The 16 point defects in crystals that contain silicon below are listed with their maximum gap near the Fermi level and defect formation energy, computed by PBE in VASP 6.6.1.

```
crystal    crystal structure                                                              defect  max. gap near the Fermi level (eV)  defect formation energy (eV)
SiC              zinc blende                                        Si vacancy, cell of 53 atoms                                0.56                         7.280
K2BaSi4                 Ima2                         Ba vacancy (16-fold site), cell of 27 atoms                                0.80                         2.582
SiGe4                   C2/m                   Si-on-Ge antisite (site 4 of 4), cell of 30 atoms                                0.27                        -0.019
Si3Ge3N8                  R3                                    O interstitial, cell of 29 atoms                                2.43                         0.810
Si2GeN4                I-42d                                 Si-on-Ge antisite, cell of 28 atoms                                3.14                        -2.260
ZrHfSi2O8                 Pm                                    O interstitial, cell of 25 atoms                                3.86                         1.497
Si5GeC6                 P3m1                                    H interstitial, cell of 49 atoms                                1.19                         2.613
SiGe                      Cm                   Si-on-Ge antisite (site 1 of 5), cell of 30 atoms                                0.66                        -0.036
Si7Ge                  P-43m                                   Ge interstitial, cell of 33 atoms                                0.41                         3.778
Zr2SiGeO8                I-4                          O vacancy (next to 1 Si), cell of 23 atoms                                1.96                         5.643
SiO2                P4_12_12                                    O interstitial, cell of 25 atoms                                4.36                         1.880
SiGeSnN4                  Cm                                 Ge-on-Sn antisite, cell of 28 atoms                                1.08                        -0.902
SiGeSn2O8               Pmmm                   Ge-on-Sn antisite (site 2 of 2), cell of 24 atoms                                0.90                         0.259
Ge2SiN4                 Imma                                 Ge-on-Si antisite, cell of 28 atoms                                2.29                         2.529
HfSiO4                 I-4m2  O vacancy, +1% biaxial strain in the (001) plane, cell of 23 atoms                                3.63                         5.911
SiGeO4                  P2_1                           O vacancy (site 4 of 4), cell of 23 atoms                                3.83                         2.996
```

No trend linking defect formation energy to maximum gap near the Fermi level is evident in the data. Crystals that contain nitrogen (4 in the table) average 0.044 eV in defect formation energy, against 2.865 eV for the others. Defects: neutral. Reference for exchanged atoms: the pure elements.